Using rSCAN in VASP, we calculated the band gaps of 11 crystals that contain zinc, and the results are collected in the table below. Each structure had first been relaxed with PBEsol, a separate method from that used for the calculations themselves. Mean atomic masses come straight from the formulae rather than from the calculations.

| crystal | band gap (eV) | mean atomic mass (u) |
|---|---|---|
| Mg6Zn4CdHgO12 (P1) | 1.584 | 38 |
| Ba2ZnBi2 (Ibam) | 0.286 | 152 |
| Zn2Cd4Se3S3 (Pm) | 1.345 | 76 |
| ZnGeN2 (R-3m) | 1.247 | 42 |
| ZnNiSb (half-Heusler) | 0.000 | 82 |
| CaZn3O4 (Cm) | 1.819 | 38 |
| Ba2ZnAs2 (Ibam) | 0.871 | 98 |
| Zn2HgTe2Se (I-4m2) | 0.667 | 111 |
| Mg2Zn2CdO5 (R3m) | 1.042 | 37 |
| Ba2ZnSb2 (Ibam) | 0.513 | 117 |
| Zn3Pt3As2 (Pmm2) | 0.000 | 116 |

Where the mean atomic mass is higher, the band gap is usually smaller. The comparison of Ba2ZnSb2 with ZnNiSb goes against the trend. With 117 u to 82 u, Ba2ZnSb2 has the higher mean atomic mass, but with 0.513 eV to 0.000 eV, its band gap is the larger of the two. Those 3 crystals that contain oxygen come out at 1.482 eV for the mean band gap, and the remaining crystals at 0.616 eV.